In the following table, 14 crystals that contain lead are compared by their densities of states near the Fermi level, as calculated with LDA in Quantum ESPRESSO. For the relaxation of the structures, which was done first, PBE was used. The chemical formula fixes the mean atomic mass, so this quantity requires no calculation.

| crystal | DOS within 0.2 eV of the Fermi level (states/eV per atom) | mean atomic mass (u) |
|---|---|---|
| Zn3Ni3Pb2 (Pmm2) | 0.57 | 98 |
| TiMoPb2O6 (Fm-3m) | 0.41 | 65 |
| Zn6SnPbO2 (Fm-3m) | 0.39 | 75 |
| CuPbSO (Pmmm) | 0.38 | 80 |
| AgPb (CsCl type) | 0.38 | 158 |
| CdAg2Pb (Pmm2) | 0.32 | 134 |
| SiPb3 (R3m) | 0.30 | 162 |
| TaSnPb2O6 (P4/mmm) | 0.29 | 81 |
| Ge2Pb3C (P3m1) | 0.28 | 130 |
| TiNbPb2O6 (P4/mmm) | 0.25 | 65 |
| GeSn2Pb (P3m1) | 0.25 | 129 |
| GePb3C2 (P3m1) | 0.25 | 120 |
| GePb (zinc blende) | 0.21 | 140 |
| Sr2PbO3 (Immm) | 0.15 | 72 |

For the crystals listed, the mean atomic mass varies without any clear dependence on the density of states near the Fermi level.